## Calculated band gap and electron affinity in films that contain oxygen

The table lists band gap and electron affinity for 9 films that contain oxygen. All values were calculated with BLYP in SIESTA 5.4.2. Before these calculations, all structures were relaxed with r2SCAN.

```
crystal        crystal structure    film  band gap (eV)  electron affinity (eV)
LaClO(101)                P4/nmm  14.2 Å           3.99                     1.9
Ta2O5(010)                  Cmmm  13.0 Å           0.90                     4.2
In2O3(010)                  Pbcn   5.5 Å           0.66                     5.3
NaNbO3(11-20)                R3c   5.5 Å           3.30                     2.1
TiO2(010)                   Pbca  13.8 Å           2.30                     5.2
TaInO4(001)                 P2/c  10.3 Å           2.68                     3.7
Au2O3(010)                  Fdd2  12.8 Å           0.27                     6.1
NaNO2(010)                  Imm2  13.5 Å           1.92                     4.0
LuVO4(110)              I4_1/amd  10.0 Å           2.71                     4.5
```

The table shows a tendency. As the electron affinity grows, the band gap mostly falls. One exception is TiO2(010). Its electron affinity of 5.2 eV exceeds the 4.2 eV of Ta2O5(010). Its band gap, 2.30 eV, is nevertheless larger than the 0.90 eV of Ta2O5(010).